### Data for crystals of space group P2/m: longitudinal speed of sound, mean nearest-neighbour distance and transverse speed of sound

Below are 13 crystals of space group P2/m with their longitudinal speed of sound, mean nearest-neighbour distance and transverse speed of sound. All values are calculated, with PET-OMat-S in UPET 0.3.1.

| crystal | longitudinal speed of sound (km/s) | mean nearest-neighbour distance (Å) | transverse speed of sound (km/s) |
|---|---|---|---|
| Co5Pt | 5.08 | 2.49 | 2.88 |
| NbMo3N4 | 8.29 | 2.18 | 4.82 |
| TiNb3O8 | 8.22 | 2.02 | 4.39 |
| Zr7HfN8 | 7.17 | 2.28 | 4.03 |
| Ni4Hg3Sn3 | 3.56 | 2.64 | 1.74 |
| NbMoAs4 | 5.40 | 2.60 | 3.19 |
| SrZrZn4Sb4 | 3.34 | 2.80 | 1.48 |
| ZrHfN2 | 6.37 | 2.26 | 3.58 |
| Co2Cu | 5.52 | 2.47 | 2.83 |
| Au3PdSn4 | 2.95 | 2.80 | 1.21 |
| TiNb5Co8Ag2 | 5.25 | 2.51 | 2.42 |
| FeNi2 | 5.68 | 2.48 | 3.13 |
| Zr2TiN3 | 7.93 | 2.21 | 4.48 |

No crystal here has a transverse speed of sound above that of NbMo3N4 (4.82 km/s) or below that of Au3PdSn4 (1.21 km/s). In most pairs of crystals, the one with the higher transverse speed of sound also has the higher longitudinal speed of sound.

I note Co5Pt and Co2Cu as one departure from the rule. The transverse speed of sound of Co5Pt (2.88 km/s) is higher than that of Co2Cu (2.83 km/s), and still its longitudinal speed of sound, 5.08 km/s, is lower than 5.52 km/s. I split the table into the 4 crystals that contain nitrogen and the others. The mean transverse speed of sound is 4.23 km/s for the first group and 2.59 km/s for the second.